Elastic constant C13, minimum optical phonon frequency, Young's modulus and Poisson's ratio of crystals that contain cobalt

The table below lists the elastic constant C13, minimum optical phonon frequency, Young's modulus and Poisson's ratio of 11 crystals that contain cobalt, all calculated with PET-OMat-S in UPET.

```
crystal,structure,C13 (GPa),min. optical phonon at Γ (cm⁻¹),Young's modulus (GPa),Poisson's ratio
CoRu,P4/nmm,159.50,145.7,319.53,0.24
AlCoCuRu,P4mm,157.70,168.6,172.85,0.33
TiCoNiSi3,R3m,101.85,141.8,159.18,0.32
CoCu4,R-3m,89.61,67.9,151.20,0.33
Al3Co,R-3m,60.22,116.5,131.97,0.29
ZnCo,NiAs type,86.53,89.1,130.04,0.34
CoPdSn2,P-3m1,78.08,135.3,112.15,0.33
CrInCoCu,P4mm,87.56,132.3,101.09,0.35
MgCdCo2O4,P3m1,86.77,26.1,70.18,0.39
CoNiTe2,R-3m,83.87,88.7,52.22,0.40
Li6CoPb2,P-62m,2.55,-54.0,37.03,0.31
```

Crystals with a higher elastic constant C13 tend to have a higher Young's modulus as well. One pair that goes against it is MgCdCo2O4 and Al3Co. Although MgCdCo2O4 has the higher elastic constant C13, 86.77 GPa compared with 60.22 GPa, its Young's modulus of 70.18 GPa is lower than the 131.97 GPa of Al3Co. The same holds for CrInCoCu compared with ZnCo. Although CrInCoCu has a higher elastic constant C13 (87.56 GPa versus 86.53 GPa), its Young's modulus of 101.09 GPa is lower than the value of 130.04 GPa for ZnCo. CoRu and AlCoCuRu have nearly the same elastic constant C13, 159.50 GPa and 157.70 GPa, yet their Young's moduli differ clearly: 319.53 GPa against 172.85 GPa. In the table, negative phonon frequencies stand for imaginary ones. An imaginary frequency means the structure is not stable in this form. Some of the crystals in this list exist only on paper, and calculations of this kind do not reveal which of them can be made.